For 14 films that contain bismuth the table gives band gap, electron affinity and mean nearest-neighbour distance, each value calculated at the PBE level with VASP.

| crystal | crystal structure | film | band gap (eV) | electron affinity (eV) | mean nearest-neighbour distance (Å) |
|---|---|---|---|---|---|
| Rb3Bi(0001) | P6_3/mmc | 5.8 Å | 0.15 | 2.02 | 3.87 |
| TlBiS2(11-20) | R-3m | 4.2 Å | 1.97 | 3.01 | 2.69 |
| NaBiO2(001) | C2/c | 7.2 Å | 1.35 | 3.02 | 2.22 |
| Ga2BiP(11-20) | R3m | 4.2 Å | 1.28 | 3.64 | 2.44 |
| Na2BiSbO4(100) | C2 | 11.8 Å | 1.59 | 3.89 | 2.12 |
| BiSb3Te4S2(010) | Cm | 8.3 Å | 1.11 | 3.94 | 2.67 |
| Ge2BiSbTe5(010) | Cm | 12.3 Å | 0.70 | 4.01 | 2.83 |
| CdSnBiP(11-20) | R3m | 4.5 Å | 0.77 | 4.06 | 2.58 |
| ZnSnBi2(11-20) | R3m | 4.7 Å | 0.36 | 4.06 | 2.79 |
| BiSb(11-20) | – | 9 Å, Sb at the surface | 0.16 | 4.21 | 3.00 |
| NbBiO4(010) | P2/c | 5.7 Å | 2.91 | 4.28 | 1.96 |
| Al4Bi2SbP(11-20) | P3m1 | 6.5 Å | 0.33 | 4.39 | 2.59 |
| BiSI(010) | Pnma | 4.2 Å | 1.91 | 4.44 | 2.77 |
| BiVO4(110) | I4_1/amd | 10.5 Å | 2.54 | 5.11 | 1.82 |

On the whole, the larger the band gap, the smaller the mean nearest-neighbour distance, as a rule rather than without fail. An exception is TlBiS2(11-20): its band gap is larger than that of Ga2BiP(11-20) (1.97 eV against 1.28 eV), yet its mean nearest-neighbour distance is larger (2.69 Å against 2.44 Å). NbBiO4(010) comes out with the largest band gap in the table, 2.91 eV, while Rb3Bi(0001) has the smallest, 0.15 eV. Averaged over the 4 crystals that contain oxygen, the band gap is 2.10 eV. For the remaining ones it is 0.87 eV.